Data on point defects in crystals that contain oxygen: maximum atomic spin moment and maximum gap near the Fermi level

Each of the 10 point defects in crystals that contain oxygen below appears with its maximum atomic spin moment and maximum gap near the Fermi level, computed with optB88-vdW in SIESTA 5.4.2. All calculations use structures relaxed beforehand with PBEsol.

```
crystal     crystal structure                        defect  max. spin moment of an atom (μB)  max. gap near the Fermi level (eV)
Y2Si2O7                  C2/m    In-doped, cell of 33 atoms                               0.4                                 4.4
SiO2                       P1     N-doped, cell of 24 atoms                               0.8                                 4.4
MgO                  wurtzite  Mg vacancy, cell of 47 atoms                               0.4                                 3.3
YScTa2O8                   P2     W-doped, cell of 24 atoms                               0.6                                 3.2
Mg6ZnO7                  R-3m                       4.76% N                               0.7                                 2.9
ZnSnBi2O6                  R3    Ti-doped, cell of 40 atoms                               0.8                                 2.5
BaZrO3       cubic perovskite     V-doped, cell of 40 atoms                               0.9                                 1.6
Ba3ZrTi2O9               Cmm2     N-doped, cell of 30 atoms                               0.6                                 1.1
Si2GeSnO8                  C2    Fe-doped, cell of 48 atoms                               3.0                                 0.7
BiFeO3                    R3c    Ni-doped, cell of 30 atoms                               3.6                                 0.3
```

There is a tendency for the maximum gap near the Fermi level to be smaller where the maximum atomic spin moment is larger. This does not hold for N-doped SiO2 and N-doped Ba3ZrTi2O9. The maximum atomic spin moment of N-doped SiO2 is larger (0.8 μB against 0.6 μB), while its maximum gap near the Fermi level is larger (4.4 eV against 1.1 eV).